Here are 6 zinc-doped crystals, with their distance to the site's neighbours, maximum gap near the Fermi level and substitution energy as calculated with PBEsol using VASP.

| crystal | crystal structure | defect | mean distance to neighbours (Å) | max. gap near the Fermi level (eV) | substitution energy (eV) |
|---|---|---|---|---|---|
| Li3AlGa2O6 | C2/m | Zn-doped, cell of 48 atoms | 2.15 | 3.746 | 4.4 |
| Al2Ga3As2P3 | R3m | Zn-doped, cell of 30 atoms | 2.41 | 0.877 | 0.8 |
| P | – | Zn-doped, sheet, cell of 32 atoms | 2.28 | 1.298 | 1.3 |
| RbMnSb | P4/nmm | Zn-doped, −1.5% biaxial strain in the (001) plane, cell of 24 atoms | 2.74 | 0.331 | -0.4 |
| Al3AsP2 | Imm2 | Zn-doped, cell of 30 atoms | 2.39 | 1.200 | 1.4 |
| ScAlGaN3 | I4mm | Zn-doped, cell of 30 atoms | 2.20 | 0.743 | 1.5 |

As a rule, the maximum gap near the Fermi level falls as the distance to the site's neighbours rises in this table. Zn-doped Al3AsP2 and Zn-doped ScAlGaN3 go against this tendency. Zn-doped Al3AsP2 has the larger distance to the site's neighbours (2.39 Å against 2.20 Å), yet its maximum gap near the Fermi level is larger than that of Zn-doped ScAlGaN3: 1.200 eV compared with 0.743 eV. Looking at maximum gap near the Fermi level alone, Zn-doped Li3AlGa2O6 leads with 3.746 eV, and Zn-doped RbMnSb trails with 0.331 eV.

Only neutral defects are considered, and the energies count atoms as exchanged with the pure elements.